For 11 crystals of four elements, the table lists minimum direct gaps. These are calculated values, obtained with WC in GPAW 26.7.0. The crystal structures themselves come from an earlier relaxation with PBE. I worked out the mean atomic mass from each formula, so it isn't a product of the calculations.

| crystal | structure | minimum direct gap (eV) | mean atomic mass (u) |
|---|---|---|---|
| K3NaLi4S4 | P-43m | 2.621 | 24.69 |
| LuScAl2O6 | Pmma | 3.677 | 36.99 |
| Cu2SiP2Cl2 | Fmm2 | 0.887 | 41.15 |
| Cd2WGeO6 | R3 | 1.474 | 57.73 |
| BaSi3GeO9 | P-6c2 | 4.112 | 31.30 |
| Al2WSnO8 | Cm | 2.057 | 40.38 |
| AlGaBN3 | C222_1 | 3.379 | 24.92 |
| Al2InAs2P | Imm2 | 1.019 | 58.27 |
| Y4MgZnSe8 | F-43m | 0.614 | 76.93 |
| SrHf2PbO6 | Pmm2 | 3.280 | 74.78 |
| Sc2GeTe3S | Imm2 | 0.402 | 82.49 |

The minimum direct gap is largest for BaSi3GeO9, at 4.112 eV, and smallest for Sc2GeTe3S, at 0.402 eV. If you compare two crystals, the one with the larger minimum direct gap usually has the lower mean atomic mass. The trend breaks down for LuScAl2O6 and K3NaLi4S4. Although LuScAl2O6 has the larger minimum direct gap of the two (3.677 eV and 2.621 eV), its mean atomic mass is higher than that of K3NaLi4S4 (36.99 u and 24.69 u). Split the table into the 5 crystals that contain oxygen and the rest, and the mean minimum direct gap is 2.920 eV in the first group and 1.487 eV in the second.